**Formation energy and maximum zone-centre phonon frequency without LO shift of crystals of space group F-43m that contain iridium**

Here we give calculated formation energy and maximum zone-centre phonon frequency without LO shift for 6 crystals of space group F-43m that contain iridium. All values come from r2SCAN runs in VASP 6.6.1.

| crystal | formation energy (eV/atom) | max. phonon at Γ, no LO shift (cm⁻¹) |
|---|---|---|
| BaTiGaIr | 0.09 | 177.00 |
| SrTiGaIr | -0.18 | 216.97 |
| MgZrTlIr | -0.34 | 278.22 |
| MgZrInIr | -0.60 | 293.23 |
| MgZrAlIr | -0.75 | 338.38 |
| MgTiGaIr | -0.66 | 340.88 |

The highest maximum zone-centre phonon frequency without LO shift in the table belongs to MgTiGaIr (340.88 cm⁻¹), the lowest to BaTiGaIr (177.00 cm⁻¹). Across the table, maximum zone-centre phonon frequency without LO shift and formation energy mostly move in opposite directions, a higher maximum zone-centre phonon frequency without LO shift usually meaning a lower formation energy. MgTiGaIr runs against this trend: its maximum zone-centre phonon frequency without LO shift is higher than that of MgZrAlIr (340.88 cm⁻¹ against 338.38 cm⁻¹), yet its formation energy, at -0.66 eV/atom, is higher than the -0.75 eV/atom of MgZrAlIr.